Included here are 15 crystals that contain copper, each with its density, density of states near the Fermi level and mean nearest-neighbour distance. The calculations were carried out in GPAW at the LDA level.

```
crystal                density (g/cm³)  DOS within 0.2 eV of the Fermi level (states/eV per atom)  mean nearest-neighbour distance (Å)
Al7Cu (Cmmm)                      3.47                                                        0.3                               2.7301
Al6CuAg (P4/mmm)                  4.55                                                        0.4                               2.7318
Mg2CuO3 (P-3m1)                   4.91                                                        0.7                               2.0723
ScCu2Si2 (I4/mmm)                 5.45                                                        0.2                               2.4004
AlCoCu (half-Heusler)             6.27                                                        0.8                               2.3428
CdCuO2 (P3m1)                     6.71                                                        0.7                               1.9781
Al3NiCuRu (P3m1)                  6.84                                                        0.5                               2.4858
GaCuSe2 (I4_1/amd)                6.99                                                        0.4                               2.5697
AlCu2 (I4/mmm)                    7.18                                                        0.2                               2.4929
NiCu3As2 (P-4m2)                  8.51                                                        0.4                               2.4060
Cu3Ag3Sb2 (Pmm2)                  9.67                                                        0.3                               2.6617
Cu5AgSn2 (Pm)                     9.76                                                        0.3                               2.5998
AlCuIr (half-Heusler)            10.77                                                        0.4                               2.4189
InCuAu (half-Heusler)            10.95                                                        0.4                               2.6442
Cu2Pt (Immm)                     14.42                                                        0.4                               2.5616
```

Of the crystals listed, Al7Cu has the lowest density (3.47 g/cm³) and Cu2Pt the highest (14.42 g/cm³). Across these entries, density does not follow density of states near the Fermi level in any obvious way.